### Degree of spin polarisation near the Fermi level, density of states near the Fermi level and net spin moment per atom across a set of crystals of four elements

We take 13 crystals of four elements and compare their degree of spin polarisation near the Fermi level, density of states near the Fermi level and net spin moment per atom, calculated with r2SCAN+rVV10 using VASP. We used structures already relaxed with PBE+D3(BJ) and did not relax them again.

```
crystal       structure  degree of spin polarisation (%)  DOS within 0.2 eV of the Fermi level (states/eV per atom)  net moment per atom (μB)
VMoSe2S2           P3m1                             47.9                                                        0.1                      0.16
VSbAs2I2          P-6m2                             35.9                                                        0.5                      0.17
ZrTiBr3Cl3         P31m                             79.2                                                        0.4                      0.04
VBiAs2Cl2            Pm                             39.9                                                        0.2                      0.33
VWTeS3             P3m1                             63.4                                                        0.3                      0.15
VSbI4Cl4           Pmmm                              8.3                                                        0.3                      0.10
VMoSe2S2          P-6m2                             46.1                                                        0.3                      0.17
VGaSe2S2             Pm                             41.8                                                        0.4                      0.10
HfVSe3S            P3m1                             77.6                                                        0.3                      0.18
Co3Ni2Si3Ge2       Cmmm                              6.7                                                        0.3                      0.26
VSn2Se3S3            Cm                             70.0                                                        0.3                      0.11
VSnSe2S2           P3m1                             73.7                                                        0.4                      0.17
VPt2Te2Se4        P-3m1                             66.9                                                        0.5                      0.17
```

- There is no clear pattern between degree of spin polarisation near the Fermi level and net spin moment per atom across these crystals.
- The degree of spin polarisation near the Fermi level spans from Co3Ni2Si3Ge2, at 6.7 %, to ZrTiBr3Cl3, at 79.2 %.
- For the 7 crystals that contain selenium, the mean degree of spin polarisation near the Fermi level comes to 60.6 %. The others average 38.9 %.